Lattice parameter a, minimum optical phonon frequency and bulk modulus for crystals of space group Pmmm that contain rhodium

This table holds calculated lattice parameter a, minimum optical phonon frequency and bulk modulus for 9 crystals of space group Pmmm that contain rhodium. The calculations used MACE-MPA-0 as implemented in MACE. The mean atomic mass requires no calculation beyond the formula.

| crystal | a (Å) | min. optical phonon at Γ (cm⁻¹) | bulk modulus (GPa) | mean atomic mass (u) |
|---|---|---|---|---|
| Al6CoRh3Ru2 | 3.00 | 92 | 199.3 | 61.0 |
| NbCoAgRh | 3.57 | 63 | 190.3 | 90.7 |
| InFe3Rh4 | 3.10 | 53 | 190.1 | 86.7 |
| AlFePdRh | 3.02 | 76 | 185.7 | 73.0 |
| CrFeRh2 | 2.71 | 111 | 180.7 | 78.4 |
| AlCo2Rh | 2.68 | 115 | 178.9 | 61.9 |
| Lu2CoRhC2 | 3.57 | 24 | 142.0 | 89.3 |
| Al6Cu5Rh | 3.09 | 69 | 132.8 | 48.5 |
| Al7Rh | 2.91 | 78 | 101.2 | 36.5 |

Where the lattice parameter a is larger, the minimum optical phonon frequency is usually lower. Compare Al6CoRh3Ru2 and Al7Rh: lattice parameter a 3.00 Å against 2.91 Å, minimum optical phonon frequency 92 cm⁻¹ against 78 cm⁻¹. Despite the larger lattice parameter a, Al6CoRh3Ru2 has the higher minimum optical phonon frequency. The highest minimum optical phonon frequency belongs to AlCo2Rh, at 115 cm⁻¹. The lowest minimum optical phonon frequency belongs to Lu2CoRhC2, at 24 cm⁻¹. These calculations do not show whether all of these crystals can be made. Some exist only on paper.